Calculated density of states near the Fermi level and substitution energy of phosphorus-doped crystals that contain carbon

Collected here are the density of states near the Fermi level and substitution energy of 14 phosphorus-doped crystals that contain carbon, as obtained from PBEsol calculations in VASP 6.6.1.

```
crystal     crystal structure                                                              defect  DOS within 0.4 eV of the Fermi level (states/eV per atom)  substitution energy (eV)
ZrNb3C4                  R-3m                                           P-doped, cell of 32 atoms                                                       0.31                      0.94
TaCr3CN3                 P3m1                                           P-doped, cell of 32 atoms                                                       0.50                      0.54
VC                  rock salt                                           P-doped, cell of 32 atoms                                                       0.50                      1.25
Ti2CO                    R-3m                                           P-doped, cell of 28 atoms                                                       0.43                      2.01
Zr6CN5                   P2/m                                           P-doped, cell of 24 atoms                                                       0.31                      3.09
Hf2TiCN2                 P3m1                                           P-doped, cell of 24 atoms                                                       0.29                      1.21
MgNi3C                  Pm-3m                                           P-doped, cell of 40 atoms                                                       0.58                     -0.72
MoSi3C4                  P3m1                                           P-doped, cell of 32 atoms                                                       0.27                      1.23
Hf2CN                    R-3m                                           P-doped, cell of 28 atoms                                                       0.23                      1.49
Si3C                    P-4m2  P-doped, +1.2% biaxial strain in the (001) plane, cell of 32 atoms                                                       0.11                     -0.93
Hf2Mo2CN                 Cmmm                                           P-doped, cell of 24 atoms                                                       0.62                      3.21
Sr2Sc2As2C              P-6m2                                           P-doped, cell of 28 atoms                                                       0.39                     -3.34
Nb4WCN4                  P3m1                                           P-doped, cell of 40 atoms                                                       0.23                      2.99
HfNbC2                  P-6m2                                           P-doped, cell of 36 atoms                                                       0.36                      0.44
```

No clear relation between substitution energy and density of states near the Fermi level appears in this table. Of all the entries, P-doped Hf2Mo2CN reaches the highest density of states near the Fermi level and P-doped Si3C the lowest density of states near the Fermi level, at 0.62 states/eV per atom and 0.11 states/eV per atom respectively. Energies of the defects are given for atoms exchanged with the pure elements, and the defects themselves are neutral.